### Results for sheets that contain sulfur: electron affinity, minimum direct gap and ionisation energy

Below are 15 sheets that contain sulfur with their electron affinity, minimum direct gap and ionisation energy. All values were calculated with HSE06@PBE using GPAW. The structures used here come from an earlier relaxation with r2SCAN+D3(BJ).

```
crystal             form  electron affinity (eV)  minimum direct gap (eV)  ionisation energy (eV)
Bi2S3           2 layers                    5.12                      1.4                    6.53
ZrHf2Se5S       2 layers                    4.67                      1.6                    6.09
PtSnSe2S2       3 layers                    4.62                      1.8                    6.22
HfSn3S8         2 layers                    5.55                      1.9                    7.36
InS             3 layers                    4.49                      2.0                    6.45
HfPtS4          2 layers                    5.02                      2.0                    6.66
Nb2SeS3Br4      3 layers                    3.68                      2.1                    5.79
Sb2S3       single layer                    3.84                      2.1                    5.82
PtSnS4          2 layers                    4.80                      2.2                    6.64
HfPt2S6         2 layers                    4.51                      2.3                    6.74
WS2             2 layers                    3.54                      2.3                    5.52
Hf2SnS6     single layer                    5.18                      2.6                    7.15
SnS2            3 layers                    4.93                      2.6                    7.31
SiS2            2 layers                    3.56                      3.1                    6.26
As2S3       single layer                    3.29                      3.3                    6.47
```

The electron affinity and the ionisation energy mostly move together, so a larger electron affinity usually means a higher ionisation energy. Not every pair fits. The electron affinity of ZrHf2Se5S is larger than that of As2S3 (4.67 eV against 3.29 eV), and still the ionisation energy of ZrHf2Se5S is lower (6.09 eV against 6.47 eV). For the 5 crystals that contain tin, the mean ionisation energy comes to 6.94 eV. The remaining crystals average 6.23 eV.